## Minimum direct gaps across crystals of three elements

Here we have 6 crystals of three elements, and the table gives their minimum direct gaps as we calculate them with B3LYP in VASP. The structures we start from come out of an earlier relaxation with PBEsol, not with the method used here. We don't compute the mean atomic mass. It follows directly from the chemical formula.

```
crystal          minimum direct gap (eV)  mean atomic mass (u)
HfTeF2 (P4/mmm)                    0.992                  86.0
GeSnO4 (P-4m2)                     2.842                  42.6
Ca2VN3 (C2/c)                      3.319                  28.9
HfSiO4 (Cmmm)                      3.922                  45.1
TiGeO4 (P-4m2)                     4.032                  30.7
CaTiO3 (R3m)                       4.826                  27.2
```

The minimum direct gap runs from 0.992 eV for HfTeF2 up to 4.826 eV for CaTiO3. Mean atomic mass and minimum direct gap tend to pull in opposite directions here: a higher mean atomic mass usually comes with a smaller minimum direct gap. One exception shows up with HfSiO4 and GeSnO4: HfSiO4 has the higher mean atomic mass (45.1 u against 42.6 u), and still its minimum direct gap is larger, 3.922 eV against 2.842 eV.